Refractive index at 589 nm and median optical transition energy for crystals that contain copper

Below are 11 crystals that contain copper with their refractive index at 589 nm and median optical transition energy. All values come from r2SCAN (shifted to the HSE06 gap) calculations run in VASP.

```
crystal             refractive index at 589 nm  median optical transition energy (eV)
ZnCu2GeS4 (I-42m)                          3.0                                  6.394
CdCu2GeSe4 (I-42m)                         3.5                                  4.524
ZnCu2GeS4 (I-4)                            3.0                                  6.360
GaInCu2S4 (I-42m)                          2.8                                  6.349
AlCuS2 (I-42d)                             2.5                                  7.892
AlCuS2 (Pmn2_1)                            2.7                                  7.062
In4Cu4Se5S3 (Imm2)                         3.0                                  5.138
In4Cu4SeS7 (Imm2)                          2.8                                  5.797
Cu2HgGeS4 (I-42m)                          3.1                                  5.227
AlCuS2 (R3m)                               2.6                                  7.108
Cu2HgGeTeS3 (Cm)                           3.4                                  4.430
```

CdCu2GeSe4 has the highest refractive index at 589 nm, at 3.5. AlCuS2 (I-42d) has the lowest, at 2.5. Crystals with a higher median optical transition energy mostly have a lower refractive index at 589 nm.

ZnCu2GeS4 (I-42m) goes against this tendency. Its median optical transition energy is higher than that of In4Cu4SeS7 (6.394 eV against 5.797 eV), yet its refractive index at 589 nm is higher (3.0 against 2.8). Averaged over the 3 crystals that contain aluminium, the refractive index at 589 nm is 2.6. For the rest it is 3.1.